We calculated the minimum direct gap and energy above the bulk of 10 sheets that contain tellurium with rev-vdW-DF2 in VASP, and the results are listed below.

| crystal | form | minimum direct gap (eV) | energy above the bulk (J/m²) |
|---|---|---|---|
| WMoTeS3 | single layer | 1.660 | 0.368 |
| SnTe | 2 layers | 0.290 | 0.304 |
| BiSbTe3 | 2 layers | 0.481 | 0.369 |
| InSiTe3 | 3 layers | 0.472 | 0.304 |
| BiTeCl | single layer | 1.784 | 0.267 |
| AlInTeSe | 2 layers | 0.466 | 0.249 |
| Ga2InTeSe2 | single layer | 1.096 | 0.253 |
| WTeS | 3 layers | 1.503 | 0.391 |
| WMoTe3S | single layer | 1.128 | 0.356 |
| SnPbTe2 | single layer | 0.917 | 0.432 |

For these crystals, the energy above the bulk and the minimum direct gap appear to vary independently of each other. The energy above the bulk of WMoTeS3, 0.368 J/m², is very close to that of BiSbTe3, 0.369 J/m². Their minimum direct gap is not: 1.660 eV for WMoTeS3 and 0.481 eV for BiSbTe3. The 3 crystals that contain sulfur have a mean minimum direct gap of 1.430 eV. The others average 0.787 eV. Of all the crystals in the table, BiTeCl has the largest minimum direct gap at 1.784 eV, while SnTe has the smallest minimum direct gap at 0.290 eV.